The table gives calculated values of the band gap, density and mean nearest-neighbour distance for 6 crystals that contain tellurium. The calculations were done in the unnamed plane-wave code with PBE+U.

```
crystal,structure,band gap (eV),density (g/cm³),mean nearest-neighbour distance (Å)
NdTe,rock salt,0.00,7.0,3.185
ZnTe,zinc blende,1.15,5.4,2.683
Cu2TeSe,P-6m2,0.00,7.1,2.642
Zn4Te3Se,P-43m,1.02,5.3,2.590
Zn2TeSe,P-4m2,0.95,5.2,2.560
Zn4TeSe3,P-43m,1.06,5.2,2.526
```

There is a general tendency for the mean nearest-neighbour distance and the density to rise together, so a larger mean nearest-neighbour distance usually comes with a higher density. NdTe departs from this tendency: its mean nearest-neighbour distance is larger than that of Cu2TeSe (3.185 Å against 2.642 Å), yet its density is lower (7.0 g/cm³ against 7.1 g/cm³). Of the crystals in the table, NdTe has the largest mean nearest-neighbour distance, at 3.185 Å, and Zn4TeSe3 has the smallest mean nearest-neighbour distance, at 2.526 Å.